## Table of effective electron mass and mean nearest-neighbour distance for crystals that contain aluminium

This table reports calculated effective electron mass and mean nearest-neighbour distance for 9 crystals that contain aluminium. The calculations were made with PBE in VASP.

\begin{tabular}{lrr}
\hline
crystal & electron mass (mₑ) & mean nearest-neighbour distance (Å) \\
\hline
Al2O3 (Pnnm) & 0.445 & 1.736 \\
Al8AsP7 (R3m) & 0.332 & 2.388 \\
AlCuS2 (I-42d) & 0.208 & 2.292 \\
Al3GaIn2N6 (Cm) & 0.182 & 1.955 \\
ZnAl2Se4 (I-42m) & 0.175 & 2.442 \\
InAlN2 (P-6m2) & 0.128 & 2.066 \\
Al2GaInAs2P2 (P3m1) & 0.104 & 2.431 \\
Al2In2AsP3 (R3m) & 0.101 & 2.461 \\
AlIn5P6 (P3m1) & 0.064 & 2.524 \\
\hline
\end{tabular}

Of the crystals in the table, AlIn5P6 has the largest mean nearest-neighbour distance (2.524 Å) and Al2O3 the smallest (1.736 Å). A larger effective electron mass usually goes with a smaller mean nearest-neighbour distance in this table. Compared with Al3GaIn2N6, Al8AsP7 has a larger effective electron mass, 0.332 mₑ against 0.182 mₑ. Its mean nearest-neighbour distance, however, is larger: 2.388 Å for Al8AsP7 and 1.955 Å for Al3GaIn2N6.